Survey of densities of states near the Fermi level in crystals of two elements

This table brings together the densities of states near the Fermi level of 10 crystals of two elements. The numbers come from calculations with r2SCAN in VASP 6.6.1. Structural relaxation was done in a separate step with PBE, ahead of these calculations. The mean atomic mass listed for each crystal is fixed by its formula and is not an outcome of the calculations.

\begin{tabular}{lrrr}
\hline
crystal & structure & DOS within 0.2 eV of the Fermi level (states/eV per atom) & mean atomic mass (u) \\
\hline
LuAl2 & cubic Laves & 0.5 & 76.3 \\
ReMo & Cmmm & 0.8 & 141.1 \\
PdIr4 & C2/m & 1.1 & 175.1 \\
Fe2Au3 & I4/mmm & 0.6 & 140.5 \\
TiNi & Cmcm & 0.5 & 53.3 \\
In2O & Pn-3m & 0.5 & 81.9 \\
Al3In & I4/mmm & 0.4 & 48.9 \\
InAg2 & R-3m & 0.3 & 110.2 \\
FeNi & P4mm & 0.7 & 57.3 \\
Pd2Pt3 & I4/mmm & 1.9 & 159.6 \\
\hline
\end{tabular}

At the top of the range, the density of states near the Fermi level of Pd2Pt3 is highest, at 1.9 states/eV per atom. At the bottom sits InAg2, with 0.3 states/eV per atom. Crystals with a higher mean atomic mass mostly have a higher density of states near the Fermi level as well, though the trend is not strict. Not every crystal fits, though. InAg2 has a mean atomic mass of 110.2 u against 53.3 u for TiNi, but its density of states near the Fermi level, at 0.3 states/eV per atom, is lower than the 0.5 states/eV per atom of TiNi.